Crystals of the Cu3Au type: lattice parameter a and density

This table collects calculated lattice parameter a and density for 16 crystals of the Cu3Au type, obtained with r2SCAN+SOC in the unnamed code.

```
crystal   a (Å)  density (g/cm³)
AlCu3    3.6423            7.479
Cu3Ge    3.6709            8.838
Cu3Pt    3.6818           12.834
Cu3As    3.7063            8.661
TaRh3    3.8638           14.096
NbRh3    3.8668           11.535
TaIr3    3.8978           21.244
Zn3Al    3.9018            6.237
HfRh3    3.9149           13.484
PaIr3    4.0638           19.984
Ti3Sn    4.1538            6.078
ThPt3    4.2112           18.172
ThSn3    4.7452            9.141
LaIn3    4.7653            7.418
ThPb3    4.8888           12.132
La3Pb    5.0686            7.956
```

No clear connection between the lattice parameter a and the density can be seen in this table. The lattice parameter a of La3Pb, 5.0686 Å, is the largest value in the table, and that of AlCu3, 3.6423 Å, is the smallest. A similar lattice parameter a does not mean a similar density here: NbRh3 and TaIr3 have 3.8668 Å and 3.8978 Å, but 11.535 g/cm³ and 21.244 g/cm³.